The elastic constant C13 and formation energy of 19 crystals of space group P6/mmm are given below. These values come from calculations with PET-OMat-S in UPET.

```
crystal    C13 (GPa)  formation energy (eV/atom)
RbLi4La            4                       0.216
CaLi9Co2           9                       0.220
CaTiGa4           36                      -0.312
YMg3Si2           42                      -0.124
BaTiGa4           43                      -0.288
TbYGa4            43                      -0.655
LaCu2             46                      -0.227
Mg2CrB6           49                      -0.190
LaTiGa4           61                      -0.449
Mg2WB6            65                      -0.179
TmCo3Ag2          66                       0.083
LiPt3B            81                      -0.498
ThNi2             84                      -0.431
LaRu3Pb2          90                       0.223
CaTiCo10          95                       0.066
LaYAl4Rh6        101                      -0.890
PrCu3C2          123                       0.632
NaRu3Si2         130                      -0.071
ZrCr3B2          197                      -0.292
```

Now we compare the elastic constant C13 with the formation energy. In this table, no clear relation between them can be seen. Look at the column for the formation energy. Its largest entry, 0.632 eV/atom, is that of PrCu3C2. Its smallest entry, -0.890 eV/atom, is that of LaYAl4Rh6. Some crystals here contain yttrium, namely 3 of them. Their formation energy averages -0.556 eV/atom. The rest average -0.094 eV/atom.